### A survey of band gap and effective electron mass in crystals that contain strontium

The table summarizes LDA (VWN) results from FLEUR MaX-R8.1 for the band gap and effective electron mass of 8 crystals that contain strontium. We used crystal structures relaxed earlier with PBE. Only the mean atomic mass is not computed here. It is fixed by the formula of each crystal.

```json
[
  {"crystal": "SrSnSe2", "structure": "R-3m", "band gap (eV)": 0.97, "mean atomic mass (u)": 91.07, "electron mass (mₑ)": 0.20},
  {"crystal": "SrMgTeSe", "structure": "R3m", "band gap (eV)": 1.59, "mean atomic mass (u)": 79.62, "electron mass (mₑ)": 0.15},
  {"crystal": "Sr2ZnMoO6", "structure": "Fm-3m", "band gap (eV)": 2.11, "mean atomic mass (u)": 43.26, "electron mass (mₑ)": 1.38},
  {"crystal": "SrMgBr4", "structure": "R-3m", "band gap (eV)": 2.35, "mean atomic mass (u)": 71.92, "electron mass (mₑ)": 0.28},
  {"crystal": "SrMgCl4", "structure": "R-3m", "band gap (eV)": 3.46, "mean atomic mass (u)": 42.29, "electron mass (mₑ)": 0.37},
  {"crystal": "BaSrI2F2", "structure": "Imma", "band gap (eV)": 3.92, "mean atomic mass (u)": 86.12, "electron mass (mₑ)": 0.33},
  {"crystal": "Sr3PbF8", "structure": "Pm-3m", "band gap (eV)": 5.01, "mean atomic mass (u)": 51.84, "electron mass (mₑ)": 1.04},
  {"crystal": "BaSrF4", "structure": "R-3m", "band gap (eV)": 6.14, "mean atomic mass (u)": 50.16, "electron mass (mₑ)": 0.49}
]
```

There is a general trend for the effective electron mass to be smaller where the mean atomic mass is higher. Sr3PbF8 does not fit this tendency: its mean atomic mass is higher than that of SrMgCl4 (51.84 u against 42.29 u), yet its effective electron mass is larger (1.04 mₑ against 0.37 mₑ). The mean effective electron mass is 0.27 mₑ among the 3 crystals that contain magnesium and 0.69 mₑ among the rest.